### Films with (11-20) faces and their mean nearest-neighbour distance, ionisation energy and surface energy

Here we compare 10 films with (11-20) faces. For each, the table gives the mean nearest-neighbour distance, ionisation energy and surface energy. These were calculated with LDA, using GPAW 26.7.0.

| crystal | crystal structure | film | mean nearest-neighbour distance (Å) | ionisation energy (eV) | surface energy (J/m²) |
|---|---|---|---|---|---|
| BP(11-20) | wurtzite | 4.7 Å | 1.88 | 5.9 | 2.1 |
| NaNbSeS(11-20) | P-6m2 | 6.8 Å | 2.51 | 3.7 | 1.4 |
| BaCuP(11-20) | P6_3/mmc | 8.2 Å | 2.52 | 3.1 | 0.9 |
| Al2SbAs(11-20) | R3m | 6.2 Å | 2.48 | 5.3 | 0.8 |
| AlBAs2(11-20) | R3m | 12.8 Å | 2.14 | 4.9 | 0.7 |
| Ge3C(11-20) | P3m1 | 8.9 Å | 2.12 | 4.8 | 0.6 |
| AlIn2Sb3(11-20) | P3m1 | 9.0 Å | 2.70 | 4.9 | 0.5 |
| Zn2CdSe3(11-20) | P3m1 | 8.1 Å | 2.40 | 5.9 | 0.4 |
| Si2GeC(11-20) | P3m1 | 8.6 Å | 2.05 | 4.8 | 0.4 |
| Hg2TeSe(11-20) | P3m1 | 8.8 Å | 2.62 | 5.4 | 0.2 |

For these crystals, the mean nearest-neighbour distance and the surface energy appear unrelated.